Entries: 18 point defects in crystals that contain oxygen. Columns: maximum atomic spin moment and maximum gap near the Fermi level, as calculated with HSE06 in the unnamed code. Structures were relaxed beforehand with PBEsol.

```
crystal    crystal structure                                                               defect  max. spin moment of an atom (μB)  max. gap near the Fermi level (eV)
ScAl3O6                   R3                                            F-doped, cell of 40 atoms                               0.4                                6.57
HfTiO4                  P2_1                                                               25% Nb                               0.6                                3.29
AgMo2BiO8                I-4                                           Pb-doped, cell of 48 atoms                               0.1                                2.89
NiO                     R-3m                                           Mn-doped, cell of 28 atoms                               4.3                                3.36
HfSiO4              I4_1/amd                                            K-doped, cell of 48 atoms                               0.2                                6.20
Zn2CdO3                 P3m1                           Zn vacancy (site 3 of 4), cell of 47 atoms                               0.5                                0.82
GeTe2O6               P2_1/c                                           Cl-doped, cell of 36 atoms                               0.1                                1.95
Na3VO4                 I-42m  Sn-doped, +2.4% biaxial strain in the (001) plane, cell of 32 atoms                               0.2                                4.22
Li2TaNbO6                 R3                                           Mo-doped, cell of 40 atoms                               0.5                                3.16
ZnCdO2                Pmn2_1                                           Cu-doped, cell of 32 atoms                               0.8                                1.55
MgZn7O8                 Amm2                                           Ag-doped, cell of 32 atoms                               0.3                                1.42
MgMn4O6                  P-1                                           Cr-doped, cell of 33 atoms                               3.9                                2.02
AlGaO3                   R32                                           Ce-doped, cell of 40 atoms                               0.9                                3.33
ZnGeO3                   R-3                                         Ge vacancy, cell of 39 atoms                               0.5                                2.30
ZrO2                  P2_1/c                                           Ag-doped, cell of 24 atoms                               0.3                                3.13
ZrHf3O8                 Pmm2                                                              3.12% N                               0.6                                3.66
TiO2                P4_2/mnm                        25% Ta, −1% biaxial strain in the (001) plane                               0.4                                3.00
Ca2GeO4               P2_1/c                                           Cl-doped, cell of 28 atoms                               0.1                                2.26
```

- This table shows no consistent relation between the maximum gap near the Fermi level and the maximum atomic spin moment.
- Of all entries, F-doped ScAl3O6 has the largest maximum gap near the Fermi level at 6.57 eV, while the Zn vacancy in Zn2CdO3 has the smallest at 0.82 eV.
- The maximum gap near the Fermi level of Mn-doped NiO is 3.36 eV, that of Ce-doped AlGaO3 is 3.33 eV, nearly the same. The maximum atomic spin moment is 4.3 μB for Mn-doped NiO but 0.9 μB for Ce-doped AlGaO3.
- The 4 crystals that contain zinc have a mean maximum gap near the Fermi level of 1.52 eV. The others average 3.50 eV.